# Overview of bulk modulus and volume per atom for crystals of four elements

Below are 10 crystals of four elements with their bulk modulus and volume per atom. All values were calculated with PET-OMAD-S in UPET.

```
crystal             bulk modulus (GPa)  volume per atom (Å³)
GaCdSbSe (R3m)                      48                  28.3
GaIn4BAs6 (Cm)                      61                  24.5
CuAgAs2S2 (Pmc2_1)                  64                  20.7
TaNbCN (P31m)                      286                  11.0
Ga4InAs2N3 (R3m)                   101                  16.3
Al3GaInSb5 (Cm)                     49                  30.0
Mg2GeSnN4 (Pc)                     137                  12.9
AlGaHgTe4 (I-4)                     28                  31.5
AlWPC (P3m1)                       153                  15.3
Hf2Ta2CN3 (P-6m2)                  282                  11.2
```

The bulk modulus is highest for TaNbCN, at 286 GPa, and lowest for AlGaHgTe4, at 28 GPa. The table suggests that the bulk modulus tends to be lower in crystals whose volume per atom is larger, at least as a rule. The trend breaks down for Al3GaInSb5 and GaCdSbSe. Although Al3GaInSb5 has the larger volume per atom of the two (30.0 Å³ and 28.3 Å³), its bulk modulus is higher than that of GaCdSbSe (49 GPa and 48 GPa).